# Computed minimum direct gap and ionisation energy of sheets that contain selenium

The following 7 sheets that contain selenium were calculated with RPBE+D3. The program was VASP 6.6.1. The table shows their minimum direct gap and ionisation energy. Before these calculations, all structures were relaxed with PBE+D3(BJ).

```
crystal	form	minimum direct gap (eV)	ionisation energy (eV)
BiSb3Te4Se2	single layer	1.02	4.90
As2Se3	single layer	0.96	5.04
Ga2SeS	4 layers	1.52	5.26
InSe	3 layers	0.97	5.41
Sn2Se3S	2 layers	0.90	5.96
SnSeS	3 layers	1.09	6.07
Sn2SeS3	3 layers	1.31	6.34
```

The minimum direct gap spans a range from 0.90 eV for Sn2Se3S to 1.52 eV for Ga2SeS. For these crystals, the minimum direct gap and the ionisation energy appear to be unrelated. On average, the minimum direct gap is 1.21 eV for the 4 crystals that contain sulfur, and 0.98 eV for the rest.